# Calculated elastic constant C44, Poisson's ratio and volume per atom of crystals of space group Pm-3m

Calculations with PET-MAD-S 1.6 in UPET 0.3.1 provide the elastic constant C44, Poisson's ratio and volume per atom of the 8 crystals of space group Pm-3m shown in the table below.

| crystal | C44 (GPa) | Poisson's ratio | volume per atom (Å³) |
|---|---|---|---|
| Zr4CN3 | 119.9 | 0.2119 | 12.4 |
| In4CN3 | 104.8 | 0.2799 | 12.9 |
| Y3PbC | 55.4 | 0.2097 | 23.7 |
| Sr3GeSe4 | 22.3 | 0.2370 | 29.1 |
| As | 14.4 | 0.3308 | 20.0 |
| La3AlP | 13.6 | 0.2624 | 34.1 |
| Se | 9.7 | 0.3913 | 22.3 |
| Te | 1.9 | 0.4160 | 32.4 |

The Poisson's ratio and the elastic constant C44 move in opposite directions in most cases, though not in every pair of crystals. One departure concerns In4CN3 and Sr3GeSe4. With a Poisson's ratio of 0.2799, In4CN3 exceeds Sr3GeSe4 (0.2370), while its elastic constant C44, at 104.8 GPa, is higher than that of Sr3GeSe4, at 22.3 GPa. Separating out the 3 crystals that contain carbon gives a mean Poisson's ratio of 0.2338 for this group and 0.3275 for the others. A similar Poisson's ratio does not guarantee a similar elastic constant C44: Zr4CN3 and Y3PbC, at 0.2119 and 0.2097, have an elastic constant C44 of 119.9 GPa and 55.4 GPa respectively.